Below are 6 crystals of space group Cmm2. Their band gaps were computed at the PBE0@PBE level with GPAW. The crystal structures were relaxed beforehand with PBEsol. One column is not a calculated result. The mean atomic mass follows from the formula of each crystal.

```
crystal	mean atomic mass (u)	band gap (eV)
Zn3CdTe2S2	78.5	2.3
AlGa3As2P2	56.0	2.5
Mg2Cd2TeSeS2	68.0	2.8
WMoO6	47.0	3.3
SiGeSn2O8	38.8	4.0
Hf2SiGeO8	48.8	5.4
```

For Hf2SiGeO8 the band gap is 5.4 eV, the largest value in the table. For Zn3CdTe2S2 it is 2.3 eV, the smallest value. Next we compare the mean atomic mass with the band gap. Crystals with a higher mean atomic mass mostly have a smaller band gap. An exception to the trend: Mg2Cd2TeSeS2 has a higher mean atomic mass than AlGa3As2P2 (68.0 u against 56.0 u), but a larger band gap (2.8 eV against 2.5 eV). Consider only the 3 crystals that contain oxygen. Their mean band gap comes to 4.2 eV. The remaining crystals give a mean of 2.5 eV.